Calculated values of Debye temperature, Young's modulus and volume per atom are given for 10 crystals that contain aluminium. All calculations were carried out in SevenNet at the SevenNet-0+D3(BJ) level.

```
crystal        structure  elastic Debye temperature (K)  Young's modulus (GPa)  volume per atom (Å³)
YAlO3               Imma                         628.33                 232.50                10.214
YSc3Al4In4N12       P3m1                         538.25                 203.77                11.092
TaNbAl2O8             Cm                         537.97                 190.06                11.972
AlGa3In2N6          P31m                         510.49                 200.76                12.624
LaYAlGaO6             R3                         486.71                 176.18                11.100
AlGaSbN3              Cc                         461.73                 153.85                12.923
Al3GaB2P6             Pm                         453.20                  95.08                16.968
Y4AlGaIn4N10        P2/m                         431.18                 166.50                12.598
AlGaBP3               Pm                         426.07                  94.04                16.930
Al2SnO4             Ama2                         389.10                  81.51                14.146
```

For most crystals in the table, a higher Young's modulus is accompanied by a higher Debye temperature. One deviation is found for AlGa3In2N6 and TaNbAl2O8. The Young's modulus is 200.76 GPa for AlGa3In2N6 and 190.06 GPa for TaNbAl2O8, while the Debye temperature is 510.49 K and 537.97 K, so the Debye temperature of AlGa3In2N6 is lower despite its higher Young's modulus. The Young's modulus ranges from 81.51 GPa for Al2SnO4 to 232.50 GPa for YAlO3.